# Density of states near the Fermi level and distance to the site's neighbours for a set of point defects in crystals that contain tin

This table summarizes calculated values of density of states near the Fermi level and distance to the site's neighbours for 13 point defects in crystals that contain tin. Each value comes from r2SCAN, as implemented in the unnamed code.

\begin{tabular}{lrrrr}
\hline
crystal & crystal structure & defect & DOS within 0.4 eV of the Fermi level (states/eV per atom) & mean distance to neighbours (Å) \\
\hline
Ag4SnBi & F-43m & Si-doped, cell of 24 atoms & 0.32 & 3.36 \\
Sr4Sn2BiSbP4 & I4mm & Ca-doped, cell of 24 atoms & 0.26 & 3.10 \\
CdSnTe3 & R3m & 25\% Sb & 0.53 & 3.09 \\
CuAg5Sn2 & Pm & 25\% Pb & 0.25 & 3.02 \\
Re3SnTe4S4 & R3m & Bi-doped, cell of 48 atoms & 0.41 & 2.91 \\
GeSn & P3m1 & 25\% Bi & 0.32 & 2.84 \\
AuSn & NiAs type & Re-doped, cell of 32 atoms & 0.37 & 2.78 \\
Rh2Sn & Pnma & 25\% In & 0.68 & 2.76 \\
CuSn & NiAs type & 25\% In & 0.29 & 2.69 \\
Sn & diamond & 6.25\% Fe & 0.29 & 2.66 \\
Ni2AgSn & R-3m & 25\% Cu, +1.6\% biaxial strain in the (111) plane & 0.58 & 2.56 \\
Si2GeSnC2 & I-4m2 & Bi-doped, cell of 30 atoms & 0.11 & 2.52 \\
Si5Sn & P-3m1 & 2.5\% P & 0.10 & 2.40 \\
\hline
\end{tabular}

Knowing the distance to the site's neighbours of a crystal in this set says little about its density of states near the Fermi level.